Computed effective electron mass and band gap of crystals that contain lutetium

The table summarizes the effective electron mass and band gap computed for 15 crystals that contain lutetium, using the r2SCAN method as implemented in the unnamed code. The crystal structures were not relaxed in these calculations but taken from a prior relaxation with PBEsol.

| crystal | electron mass (mₑ) | band gap (eV) |
|---|---|---|
| LuYO2F2 (R3m) | 1.4 | 5.6 |
| Lu4AlGaIn4N10 (Pm) | 0.2 | 1.9 |
| LuScSi2O7 (C2) | 2.1 | 5.3 |
| LuGa4In3O12 (R3) | 0.3 | 2.5 |
| LuScGa2O6 (Cm) | 0.4 | 3.2 |
| Lu4Y2O9 (R3) | 0.8 | 4.8 |
| LuScTa2O8 (Cm) | 1.9 | 4.2 |
| LuScGe2O7 (C2) | 0.5 | 4.7 |
| LaLuAl2O6 (P4/nbm) | 0.6 | 4.0 |
| LuGaO3 (Cm) | 0.3 | 2.3 |
| La2LuAlO6 (Pm) | 0.6 | 3.7 |
| Lu3Ga4InO12 (R3) | 0.3 | 3.2 |
| LuAl2GaO6 (C2/m) | 0.4 | 4.0 |
| LuNbO4 (P2_1) | 1.8 | 3.1 |
| LuAl2GaO6 (Cm) | 0.4 | 3.9 |

A larger effective electron mass is generally accompanied by a larger band gap, although the trend is not strict. An exception is provided by LuNbO4 and LuAl2GaO6 (C2/m): LuNbO4 has the larger effective electron mass (1.8 mₑ against 0.4 mₑ), yet its band gap is smaller (3.1 eV against 4.0 eV).